Volume per atom, minimum direct gap, density and formation energy of crystals of space group R-3m

For 7 crystals of space group R-3m, the volume per atom, minimum direct gap, density and formation energy are given in the following table. The values were obtained from calculations with BLYP+D3(BJ) in SIESTA.

| crystal | volume per atom (Å³) | minimum direct gap (eV) | density (g/cm³) | formation energy (eV/atom) |
|---|---|---|---|---|
| KN3 | 19.9 | 4.329 | 1.7 | -0.44 |
| Mg2PI | 22.9 | 1.428 | 3.7 | -1.11 |
| LiN3 | 10.8 | 3.740 | 1.9 | -0.41 |
| Ca2PI | 28.1 | 1.918 | 3.5 | -1.91 |
| NaN3 | 14.2 | 4.091 | 1.9 | -0.38 |
| Ba2PI | 39.8 | 1.566 | 4.5 | -1.91 |
| Sr2PI | 33.4 | 1.827 | 4.1 | -1.93 |

Of all crystals in the table, Ba2PI has the largest volume per atom, 39.8 Å³, while LiN3 has the smallest volume per atom, 10.8 Å³. When the crystals are compared in pairs, the one with the larger volume per atom usually has the lower formation energy. An exception to this tendency is formed by NaN3 and LiN3. The volume per atom of NaN3 is larger (14.2 Å³ against 10.8 Å³), yet its formation energy (-0.38 eV/atom) is higher than that of LiN3 (-0.41 eV/atom). A single element is replaced by the next one down its group in the series LiN3 10.8 Å³, NaN3 14.2 Å³, KN3 19.9 Å³. At each step, the volume per atom rises.